Shear modulus and volume per atom of crystals of space group C2/m that contain sulfur

The table below lists the shear modulus and volume per atom of 10 crystals of space group C2/m that contain sulfur, calculated with PET-MAD-S 1.6 in UPET.

| crystal | shear modulus (GPa) | volume per atom (Å³) |
|---|---|---|
| WCS | 119 | 11.74 |
| V2SeS | 84 | 14.52 |
| Hf3S4 | 53 | 19.37 |
| HfTiPt2S8 | 23 | 20.68 |
| Ge7Se5S2 | 31 | 21.90 |
| Na6LiCuS4 | 16 | 22.38 |
| Cd8Te4Se3S | 27 | 25.15 |
| Pb5SeS4 | 26 | 27.30 |
| Pb2SeS | 25 | 28.12 |
| Sn6Te2Se3S | 22 | 28.70 |

The volume per atom ranges from 11.74 Å³ for WCS to 28.70 Å³ for Sn6Te2Se3S. The volume per atom and the shear modulus tend to run in opposite directions: where the volume per atom is larger, the shear modulus is usually lower.

The trend does not hold for every pair. Cd8Te4Se3S has the larger volume per atom (25.15 Å³ against 20.68 Å³), yet its shear modulus is higher than that of HfTiPt2S8 (27 GPa against 23 GPa). For the 6 entries that contain selenium, the volume per atom averages 24.28 Å³. For all other entries it averages 18.54 Å³.